Properties of films with (110) faces: electron affinity, minimum direct gap and ionisation energy

The following entries cover 6 films with (110) faces. Their electron affinity, minimum direct gap and ionisation energy are calculated values, obtained with PW91 in PySCF. Before these calculations, the structures were relaxed with PBE.

```
crystal	crystal structure	film	electron affinity (eV)	minimum direct gap (eV)	ionisation energy (eV)
Rb2BrCl(110)	P4/mmm	8.7 Å	1.7	3.7	5.40
CdTe(110)	zinc blende	11.7 Å	4.0	1.3	5.28
SnSe2(110)	I-42d	8.9 Å	4.9	1.3	6.15
InCuSe2(110)	I-42d	4.2 Å	4.1	1.2	5.32
AlSb(110)	zinc blende	11.0 Å	4.3	1.2	4.84
SnPbTe2(110)	P4/mmm	13.0 Å	3.6	0.8	4.40
```

There is a general tendency for the ionisation energy to be higher in crystals with a larger minimum direct gap. The tendency does not hold for Rb2BrCl(110) and SnSe2(110). With a minimum direct gap of 3.7 eV, Rb2BrCl(110) exceeds SnSe2(110) (1.3 eV), while its ionisation energy of 5.40 eV is lower than the 6.15 eV of SnSe2(110). The ionisation energy ranges from 4.40 eV for SnPbTe2(110) to 6.15 eV for SnSe2(110).